# Calculated maximum atomic spin moment, distance to the site's neighbours and maximum gap near the Fermi level of point defects in crystals that contain oxygen

This table summarises the maximum atomic spin moment, distance to the site's neighbours and maximum gap near the Fermi level of 9 point defects in crystals that contain oxygen. Each value comes from an LDA calculation run in VASP.

| crystal | crystal structure | defect | max. spin moment of an atom (μB) | mean distance to neighbours (Å) | max. gap near the Fermi level (eV) |
|---|---|---|---|---|---|
| MgZnO2 | R3m | Cu-doped, cell of 32 atoms | 0.546 | 1.96 | 0.81 |
| TaNbO5 | Pmn2_1 | 5% N | 0.498 | 1.98 | 0.56 |
| KLaTi2O6 | P4/mmm | 8.33% N | 0.432 | 1.93 | 1.23 |
| Al3GaO6 | R3 | Zn-doped, cell of 40 atoms | 0.128 | 2.02 | 4.58 |
| Si2GeO6 | C2 | In-doped, cell of 36 atoms | 0.117 | 2.00 | 4.27 |
| Ga3InO6 | R3 | Cd-doped, cell of 40 atoms | 0.090 | 2.21 | 2.00 |
| Mg2SiGeO6 | R3 | In-doped, cell of 40 atoms | 0.080 | 2.09 | 4.15 |
| LiNbO3 | R3c | Zr-doped, cell of 40 atoms | 0.074 | 2.07 | 3.40 |
| LaScAlBiO6 | R3 | Zn-doped, cell of 40 atoms | 0.062 | 2.05 | 3.02 |

There is a broad tendency for a larger maximum atomic spin moment to go with a smaller distance to the site's neighbours. The tendency does not hold for Cd-doped Ga3InO6 and Zn-doped LaScAlBiO6. The maximum atomic spin moment is 0.090 μB for Cd-doped Ga3InO6 and 0.062 μB for Zn-doped LaScAlBiO6, while the distance to the site's neighbours is 2.21 Å and 2.05 Å respectively, so the distance to the site's neighbours of Cd-doped Ga3InO6 is larger. Cd-doped Ga3InO6 tops the table for distance to the site's neighbours with 2.21 Å, while KLaTi2O6 with 8.33% N comes last with 1.93 Å.